## Electron affinity, band gap and ionisation energy computed for films with (001) faces that contain oxygen

This table contains calculated values of the electron affinity, band gap and ionisation energy for 9 films with (001) faces that contain oxygen. The calculations were made with PW91 in VASP. Prior to these calculations, the structures had been relaxed with PBEsol.

| crystal | crystal structure | film | electron affinity (eV) | band gap (eV) | ionisation energy (eV) |
|---|---|---|---|---|---|
| LiAlO2(001) | P4_12_12 | 6.3 Å | 2.54 | 3.86 | 6.404 |
| MgZr2O5(001) | Cmcm | 5.2 Å | 2.01 | 3.48 | 5.490 |
| YNbO4(001) | P2/c | 13.1 Å | 3.92 | 3.32 | 7.241 |
| SiGeN2O(001) | P2_1 | 9.6 Å | 3.86 | 2.67 | 6.528 |
| SiO2(001) | rutile | 6.7 Å | 4.58 | 2.31 | 6.885 |
| ZrHfO4(001) | P2_1 | 10.5 Å | 1.60 | 2.23 | 3.831 |
| AlNO4(001) | P2_1 | 7.9 Å | 6.51 | 1.76 | 8.270 |
| TiO2(001) | I4_1/amd | 12.0 Å | 4.82 | 1.40 | 6.216 |
| SrNiO2(001) | Cmcm | 7.4 Å | 3.21 | 0.22 | 3.432 |

The largest electron affinity in the table is found for AlNO4(001) (6.51 eV), the smallest for ZrHfO4(001) (1.60 eV). Crystals with a higher ionisation energy tend to have a larger electron affinity as well.

MgZr2O5(001) does not follow this tendency. Compared with SrNiO2(001), it has the higher ionisation energy (5.490 eV against 3.432 eV), but the smaller electron affinity (2.01 eV against 3.21 eV). A further exception is found for YNbO4(001) and TiO2(001): the ionisation energy of YNbO4(001) is higher (7.241 eV against 6.216 eV), yet its electron affinity is smaller than that of TiO2(001) (3.92 eV against 4.82 eV).